Density, density of states near the Fermi level and mean nearest-neighbour distance of crystals of space group I4/mmm

This table holds density, density of states near the Fermi level and mean nearest-neighbour distance for 8 crystals of space group I4/mmm, each obtained from AM05 calculations run in SIESTA 5.4.2.

| crystal | density (g/cm³) | DOS within 0.2 eV of the Fermi level (states/eV per atom) | mean nearest-neighbour distance (Å) |
|---|---|---|---|
| Nb2Se5 | 3.5 | 0.522 | 2.4383 |
| MoSi2 | 6.4 | 0.087 | 2.5909 |
| SrCu2Ge2 | 6.6 | 0.310 | 2.6185 |
| SrPd2Ge2 | 7.5 | 0.548 | 2.6873 |
| MoGe2 | 8.9 | 0.251 | 2.6799 |
| Bi4As | 10.6 | 0.631 | 3.2459 |
| Hf2Cu | 13.0 | 0.488 | 2.7940 |
| TaW5Mo2 | 17.0 | 0.451 | 2.7389 |

The mean nearest-neighbour distance is largest for Bi4As at 3.2459 Å and smallest for Nb2Se5 at 2.4383 Å. Where the density is higher, the mean nearest-neighbour distance is usually larger too. Compare TaW5Mo2 with Bi4As: density 17.0 g/cm³ and 10.6 g/cm³, mean nearest-neighbour distance 2.7389 Å and 3.2459 Å. Here the higher density comes with the smaller mean nearest-neighbour distance.